# Results for point defects in crystals that contain phosphorus: maximum shift of a host atom and outward shift of the neighbours

Listed below are the maximum shift of a host atom and outward shift of the neighbours of 10 point defects in crystals that contain phosphorus. The numbers come from calculations with PBE as the method and VASP as the code.

```
crystal    crystal structure                                                       defect  max. shift of a host atom (Å)  mean outward shift of neighbours (Å)
Al3GaP2N2                 Pm                   Al vacancy (site 3 of 3), cell of 31 atoms                            0.5                                  0.45
Ca3PI3                 Pm-3m                            I-on-P antisite, cell of 28 atoms                            0.4                                  0.37
LaRu2P2               I4/mmm                           P-on-Ru antisite, cell of 25 atoms                            0.6                                  0.10
Cs4PBr                  R-3m                                 Br vacancy, cell of 23 atoms                            0.1                                  0.09
GaIn2As2P               P3m1  Ga-on-As antisite (next to 3 Ga and 1 In), cell of 24 atoms                            0.1                                  0.02
FeNiP                  P-62m                          Fe-on-Ni antisite, cell of 27 atoms                            0.0                                 -0.03
GaIn4P5                  R3m            Ga-on-In antisite (site 3 of 4), cell of 30 atoms                            0.1                                 -0.14
Ga2AsP                   R3m          Ga vacancy (next to 3 As and 1 P), cell of 27 atoms                            0.3                                 -0.27
In3AsP2                 P3m1          In vacancy (next to 3 As and 1 P), cell of 23 atoms                            0.3                                 -0.28
In4SbAsP2                R3m                    P vacancy (site 2 of 2), cell of 31 atoms                            0.7                                 -0.28
```

The 4 crystals that contain arsenic have a mean outward shift of the neighbours of -0.20 Å, the others one of 0.14 Å. Between the maximum shift of a host atom and the outward shift of the neighbours, no consistent trend can be seen here.